### Computed Fermi velocity and density of crystals that contain nickel

The values in the table were obtained from PBEsol calculations in VASP and cover the Fermi velocity and density of 8 crystals that contain nickel.

```
crystal   structure  mean Fermi velocity (×10⁵ m/s)  density (g/cm³)
AlCoNi2        R-3m                           2.941              7.5
MnAlNiRh       Pmmm                           4.593              8.0
ZnNi2C      Heusler                           3.118              8.3
InNiSn         P3m1                           7.067              8.3
VNiCu          Imm2                           3.518              8.4
CoNiTe2       P-3m1                           3.524              9.0
Co2NiRu       P-6m2                           2.873             10.3
TaNi2Pb     Heusler                           4.650             14.1
```

Of the crystals in the table, TaNi2Pb had the highest density, at 14.1 g/cm³, and AlCoNi2 the lowest density, at 7.5 g/cm³. Within this set, knowing the density of a crystal said little about its Fermi velocity. For InNiSn and VNiCu, the density was almost the same (8.3 g/cm³ and 8.4 g/cm³), while the Fermi velocity was clearly different (7.067 ×10⁵ m/s and 3.518 ×10⁵ m/s).